Mean nearest-neighbour distance and band gap of crystals of space group P2_1/c that contain oxygen

Below you'll find mean nearest-neighbour distance and band gap of 15 crystals of space group P2_1/c that contain oxygen, as calculated with PBEsol in Quantum ESPRESSO. Mean atomic mass in the table comes from the formula, not from the calculations.

| crystal | mean nearest-neighbour distance (Å) | mean atomic mass (u) | band gap (eV) |
|---|---|---|---|
| LiBO2 | 1.499 | 12.4 | 5.477 |
| BaPO3 | 1.774 | 43.3 | 5.179 |
| BaLa2HfO6 | 2.185 | 69.0 | 3.665 |
| CaMgO4 | 1.718 | 21.4 | 3.463 |
| NaCO2 | 1.531 | 16.7 | 3.360 |
| YScGa2O6 | 1.912 | 36.9 | 2.297 |
| ZrTiO4 | 1.969 | 33.8 | 2.174 |
| Bi2O3 | 2.181 | 93.2 | 2.095 |
| SnSiO4 | 1.820 | 35.1 | 2.082 |
| CuBO2 | 1.490 | 26.6 | 1.578 |
| TiIrO4 | 1.977 | 50.7 | 0.000 |
| TaNbO4 | 2.010 | 56.3 | 0.000 |
| TiWO4 | 1.972 | 49.3 | 0.000 |
| TaMoO4 | 2.014 | 56.8 | 0.000 |
| VRuO4 | 1.928 | 36.0 | 0.000 |

There is a tendency for mean nearest-neighbour distance and mean atomic mass to rise together: where the mean nearest-neighbour distance is larger, the mean atomic mass is usually higher too. ZrTiO4 goes against this: its mean nearest-neighbour distance is larger than that of BaPO3 (1.969 Å against 1.774 Å), yet its mean atomic mass is lower, 33.8 u against 43.3 u.